The outward shift of the neighbours and maximum shift of a host atom of 12 point defects in crystals that contain zinc were calculated with CHGNet 0.3.0. The program was the chgnet package. The results are in the table.

```
crystal     crystal structure                                             defect  mean outward shift of neighbours (Å)  max. shift of a host atom (Å)
ZnCd3SeS3                 R3m                Cd-on-Zn antisite, cell of 32 atoms                                 0.171                           0.18
MgZnGe4O10               Amm2  Zn-on-Ge antisite (site 2 of 2), cell of 48 atoms                                 0.135                           0.18
Ba2ZnMoO6               Fm-3m                Zn-on-Mo antisite, cell of 40 atoms                                 0.133                           0.13
Zn2Co3O8               P6_3mc                Zn-on-Co antisite, cell of 26 atoms                                 0.128                           0.19
Mg2Zn3S5                  R3m         Zn vacancy (site 2 of 3), cell of 29 atoms                                 0.102                           0.12
ZnCdSnO4                 Pmma                       Zn vacancy, cell of 27 atoms                                 0.076                           0.14
ZnS                       R3m         Zn vacancy (site 1 of 5), cell of 29 atoms                                 0.062                           0.10
Sr2ZnMoO6                I4/m                       Sr vacancy, cell of 29 atoms                                 0.056                           0.24
ZnSiN2                    R3m                       Zn vacancy, cell of 27 atoms                                 0.010                           0.09
MgZn2Te3                 P3m1  Zn-on-Te antisite (site 5 of 6), cell of 36 atoms                                -0.006                           0.06
ZnGeP2                  I-42d                       Zn vacancy, cell of 39 atoms                                -0.147                           0.16
Zn6TeSeS4                P3m1         Zn vacancy (site 4 of 6), cell of 35 atoms                                -0.195                           0.30
```

The maximum shift of a host atom ranges from 0.06 Å for the Zn-on-Te antisite in MgZn2Te3 to 0.30 Å for the Zn vacancy in Zn6TeSeS4. There is no clear connection between the outward shift of the neighbours and the maximum shift of a host atom in these data.